Computed minimum direct gap, ionisation energy and electron affinity for films with (111) faces

The table lists the minimum direct gap, ionisation energy and electron affinity of 16 films with (111) faces. All values come from calculations with HSE06@PBE in GPAW. A separate method, r2SCAN, supplies the relaxed crystal structures used here.

```
crystal        crystal structure              film  minimum direct gap (eV)  ionisation energy (eV)  electron affinity (eV)
C(111)                   diamond   4.1 Å, H-capped                      3.8                   4.682                     0.8
Li2O(111)           antifluorite             7.9 Å                      4.3                   5.202                     0.9
K2S(111)            antifluorite            17.0 Å                      3.1                   3.946                     1.0
Rb2S(111)           antifluorite             9.0 Å                      2.8                   3.652                     1.0
CaF2(111)               fluorite            18.8 Å                      9.0                   9.864                     1.1
SrF2(111)               fluorite             9.9 Å                      8.4                   9.493                     1.1
K2Te(111)           antifluorite             4.8 Å                      2.7                   3.912                     1.3
Ca2Si(111)          antifluorite             8.3 Å                      1.5                   3.075                     1.7
Mg3P2(111)                 Pn-3m            10.4 Å                      2.1                   4.624                     2.6
Mg2Si(111)          antifluorite            11.0 Å                      1.8                   3.568                     2.6
Mg2Ge(111)          antifluorite            14.7 Å                      1.4                   3.471                     2.6
Cs2ZrI6(111)               Fm-3m             6.7 Å                      3.3                   6.326                     3.1
Rb2TeCl6(111)              Fm-3m            18.3 Å                      3.5                   6.619                     3.2
Si(111)                  diamond  12.6 Å, H-capped                      2.4                   5.080                     3.5
Cs2SeBr6(111)              Fm-3m            18.5 Å                      2.8                   6.768                     4.0
K2PtBr6(111)               Fm-3m             5.8 Å                      2.7                   7.082                     4.5
```

The table shows a tendency for the ionisation energy to be higher when the minimum direct gap is larger. C(111) runs against this trend. Its minimum direct gap is larger than that of K2PtBr6(111) (3.8 eV against 2.7 eV), yet its ionisation energy is lower (4.682 eV against 7.082 eV). The mean minimum direct gap is 1.8 eV for the 3 crystals that contain magnesium and 3.9 eV for all other entries. No crystal here exceeds CaF2(111) in minimum direct gap (9.0 eV), and none falls below Mg2Ge(111) (1.4 eV).